Using VASP with r2SCAN, I calculated the density of states at the Fermi level and density of states near the Fermi level of 13 crystals of three elements, and these are the values. All structures come from an earlier relaxation with PBEsol. Unlike the other columns, the mean atomic mass follows directly from the formula.

```
crystal            mean atomic mass (u)  DOS at the Fermi level (states/eV per atom)  DOS within 0.2 eV of the Fermi level (states/eV per atom)
BaNi2As2 (I4/mmm)                    81                                        0.700                                                        0.7
TiNbO4 (Cmmm)                        34                                        0.598                                                        0.5
AlNiCu (P3m1)                        50                                        0.479                                                        0.5
Ti2AlN (P6_3/mmc)                    34                                        0.457                                                        0.4
Ti3NiSi4 (Pm)                        39                                        0.443                                                        0.4
AlCuIr (P3m1)                        94                                        0.378                                                        0.4
AlCoCu (P3m1)                        50                                        0.381                                                        0.4
Zr2AlN (P6_3/mmc)                    56                                        0.358                                                        0.4
YAl2Si2 (P-3m1)                      40                                        0.301                                                        0.3
Ni3PdGe4 (Pm)                        72                                        0.255                                                        0.3
TaNbN2 (P3m1)                        75                                        0.235                                                        0.2
PdPtGe2 (Pmc2_1)                    112                                        0.272                                                        0.2
Ga2SbAs (R3m)                        84                                        0.006                                                        0.0
```

In general, where the density of states at the Fermi level is higher, the density of states near the Fermi level tends to be higher too. Compared with Ni3PdGe4, PdPtGe2 has a higher density of states at the Fermi level (0.272 states/eV per atom against 0.255 states/eV per atom) and still a density of states near the Fermi level that is lower (0.2 states/eV per atom against 0.3 states/eV per atom).